Crystals of space group P-31m that contain oxygen: calculated lattice parameter c, volume per atom and formation energy

Below are calculated values of the lattice parameter c, volume per atom and formation energy for 7 crystals of space group P-31m that contain oxygen. The method is PBE+U, and the program is VASP 6.6.1. Unlike the other columns, the mean atomic mass comes from the formula alone.

```
crystal      c (Å)  volume per atom (Å³)  formation energy (eV/atom)  mean atomic mass (u)
Ni3Ag2Pb2O6   6.12                  15.5                      -0.693                    69
Mn2Au5O6      6.19                  13.5                      -0.824                    92
Cs2Ni4O7      6.97                  13.6                      -0.942                    47
Cr2Ag5O6      6.25                  13.0                      -1.104                    57
V2Ag5O6       6.56                  13.2                      -1.254                    57
Na2Mn2Ag3O6   6.23                  13.2                      -1.323                    44
Rb2Ni2Ge2O7   6.90                  13.0                      -1.794                    42
```

The table shows a link between the two properties. A larger volume per atom mostly comes with a higher formation energy. The tendency fails for Na2Mn2Ag3O6 and Cr2Ag5O6. Of the two, Na2Mn2Ag3O6 has the larger volume per atom, with 13.2 Å³ against 13.0 Å³. But the formation energy of Na2Mn2Ag3O6 is lower: -1.323 eV/atom against -1.104 eV/atom.